We ran AM05 calculations in SIESTA 5.4.2 for 17 crystals of four elements. The table shows the resulting density and mean nearest-neighbour distance. Mean atomic masses were not calculated. They were taken from the formulas.

<table>
<tr><th>crystal</th><th>density (g/cm³)</th><th>mean atomic mass (u)</th><th>mean nearest-neighbour distance (Å)</th></tr>
<tr><td>TiNbSi2Ge2 (F222)</td><td>6.37</td><td>57.0</td><td>2.5854</td></tr>
<tr><td>Cs2InAuBr6 (Fm-3m)</td><td>5.29</td><td>105.7</td><td>2.9734</td></tr>
<tr><td>ZrTaW2Si4 (Pm)</td><td>10.41</td><td>94.0</td><td>2.5285</td></tr>
<tr><td>ZnCd2SeS2 (P3m1)</td><td>4.90</td><td>72.2</td><td>2.4586</td></tr>
<tr><td>La6InCdC2 (P4/mmm)</td><td>6.46</td><td>108.5</td><td>2.8063</td></tr>
<tr><td>Hf3Ti3Si2C4 (P3m1)</td><td>8.31</td><td>65.3</td><td>2.2706</td></tr>
<tr><td>Sc2AlInN4 (I-4m2)</td><td>5.42</td><td>36.0</td><td>2.1368</td></tr>
<tr><td>Sr2TlAgO4 (P4/mmm)</td><td>5.97</td><td>68.9</td><td>2.2349</td></tr>
<tr><td>Sr2HfRuO6 (I4/m)</td><td>7.16</td><td>55.1</td><td>2.1159</td></tr>
<tr><td>LuSc2AlN4 (I-4m2)</td><td>6.49</td><td>43.5</td><td>2.1727</td></tr>
<tr><td>Al2W2SO7 (Imm2)</td><td>7.05</td><td>47.1</td><td>1.8895</td></tr>
<tr><td>InAg9GeBi (P3m1)</td><td>10.29</td><td>113.9</td><td>2.8962</td></tr>
<tr><td>Pd4PtRuBi6 (R-3)</td><td>12.33</td><td>164.6</td><td>2.7667</td></tr>
<tr><td>TaNbCS (Imm2)</td><td>10.04</td><td>79.5</td><td>2.3149</td></tr>
<tr><td>Sr2ZrNbO6 (P4/mmm)</td><td>5.55</td><td>45.5</td><td>2.1953</td></tr>
<tr><td>Li4Tl2SeC (R-3m)</td><td>5.77</td><td>65.9</td><td>2.5845</td></tr>
<tr><td>Sn2Pb6Te5Se3 (Amm2)</td><td>7.68</td><td>147.2</td><td>3.1086</td></tr>
</table>

The largest mean nearest-neighbour distance in the table belongs to Sn2Pb6Te5Se3, at 3.1086 Å. The smallest belongs to Al2W2SO7, at 1.8895 Å. On the whole, the mean atomic mass is higher in crystals whose mean nearest-neighbour distance is larger. TiNbSi2Ge2 breaks the pattern when set beside TaNbCS. Its mean nearest-neighbour distance is larger (2.5854 Å against 2.3149 Å). Its mean atomic mass, however, is lower (57.0 u against 79.5 u). La6InCdC2 and Pd4PtRuBi6 have nearly the same mean nearest-neighbour distance, 2.8063 Å and 2.7667 Å. Their mean atomic mass differs clearly: 108.5 u against 164.6 u.